For 15 point defects in crystals that contain selenium, defect formation energy, maximum shift of a host atom and outward shift of the neighbours were calculated with PBEsol using the unnamed code. The results are listed below.

| crystal | crystal structure | defect | defect formation energy (eV) | max. shift of a host atom (Å) | mean outward shift of neighbours (Å) |
|---|---|---|---|---|---|
| ZnCr2Se2O2 | Cm | Cr vacancy (site 3 of 3), cell of 27 atoms | 1.52 | 0.5 | 0.31 |
| HfSn3SeS7 | R3m | S vacancy (site 1 of 3), cell of 23 atoms | 1.38 | 0.5 | 0.16 |
| Th2SeN2 | I4/mmm | Th vacancy, cell of 24 atoms | 12.06 | 0.2 | 0.12 |
| Sn4Pb2Se3S3 | Pm | Se-on-Pb antisite (next to 5 S and 1 Se), cell of 24 atoms | 2.06 | 0.6 | 0.10 |
| HfTiSe4 | Pc | Ti vacancy, cell of 23 atoms | 4.57 | 0.8 | 0.09 |
| Ca3SnSe4 | Pmmm | Sn-on-Se antisite (site 3 of 3), cell of 32 atoms | 3.83 | 0.1 | 0.09 |
| HfPtTe2Se2 | – | Pt vacancy, sheet, cell of 35 atoms | 2.01 | 0.8 | 0.08 |
| MoSeO | P2_13 | Mo-on-Se antisite, cell of 24 atoms | 2.29 | 0.3 | 0.04 |
| Zn2Hg3Te4Se | R3m | Se-on-Hg antisite (site 2 of 3), cell of 30 atoms | 1.46 | 0.6 | 0.01 |
| W4SeS7 | – | S vacancy (site 2 of 3), sheet, cell of 35 atoms | 3.08 | 0.1 | -0.02 |
| ZrTaTe2Se2 | P2/m | Zr-on-Se antisite, cell of 24 atoms | 1.76 | 0.2 | -0.05 |
| ZnHgSeS | P3m1 | S-on-Se antisite (next to 4 Zn), cell of 32 atoms | -0.20 | 0.1 | -0.08 |
| CdHgSeS | Pmm2 | S-on-Hg antisite, cell of 32 atoms | 2.01 | 0.6 | -0.11 |
| ZnCd5Se3S3 | P3m1 | S vacancy (site 1 of 3), cell of 47 atoms | 2.70 | 0.8 | -0.23 |
| Zn3Ga2Se6 | R3 | Zn vacancy, cell of 43 atoms | 2.52 | 1.1 | -0.41 |

Across these crystals, defect formation energy and maximum shift of a host atom vary without a clear connection. The highest defect formation energy in the table belongs to the Th vacancy in Th2SeN2 at 12.06 eV, the lowest to the S-on-Se antisite in ZnHgSeS at -0.20 eV. Energies are for neutral defects, referenced to the pure elements as the source and sink of atoms.